## Calculated surface energy and band gap of films with (11-20) faces that contain phosphorus

All surface energy and band gap values in the following table come from r2SCAN+D3(BJ)-ATM calculations in the unnamed code. The table covers 8 films with (11-20) faces that contain phosphorus.

| crystal | crystal structure | film | surface energy (J/m²) | band gap (eV) |
|---|---|---|---|---|
| BP(11-20) | R-3m | 8.1 Å | 2.3 | 0.50 |
| ZnAlPS(11-20) | R3m | 9.6 Å | 0.9 | 2.14 |
| GaIn4P5(11-20) | R3m | 6.1 Å | 0.9 | 0.88 |
| AlGaInP3(11-20) | P3m1 | 4.0 Å | 0.8 | 2.31 |
| InP(11-20) | wurtzite | 8.4 Å | 0.7 | 1.88 |
| Ga2SbP(11-20) | R3m | 6.2 Å | 0.7 | 0.32 |
| In4AsP3(11-20) | P3m1 | 4.2 Å | 0.6 | 2.24 |
| CsCd4P3(11-20) | R-3m | 6.5 Å | 0.6 | 0.44 |

No crystal in the table has a band gap above that of AlGaInP3(11-20) (2.31 eV) or below that of Ga2SbP(11-20) (0.32 eV). Among these crystals, knowing the surface energy tells me little about the band gap. Among the 4 crystals that contain indium, the band gap averages 1.83 eV. The remaining crystals average 0.85 eV.